We calculated the density of states near the Fermi level and work function of 7 films that contain copper with AM05, using SIESTA. The results are summarized in the table. All geometries had been relaxed with PBEsol prior to the calculations reported here.

```
crystal	crystal structure	film	DOS within 0.2 eV of the Fermi level (states/eV per atom)	work function (eV)
ZrCuSi2(100)	P4/nmm	3.7 Å	0.7	4.38
LaCu2(10-11)	P6/mmm	7.9 Å	0.8	2.83
CoCu(100)	C2/m	12.1 Å	0.9	4.77
AlCu(10-10)	R-3m	5.6 Å	0.3	4.22
TiCuRuW(110)	P4mm	4.4 Å	0.9	3.76
SrCu2O3(100)	Pmmn	5.9 Å	0.6	3.84
CoCuSi2(010)	Pmc2_1	16.9 Å	0.4	3.87
```

The largest work function in the table belongs to CoCu(100), at 4.77 eV, and the smallest to LaCu2(10-11), at 2.83 eV. There is no clear connection between the work function and the density of states near the Fermi level of these crystals.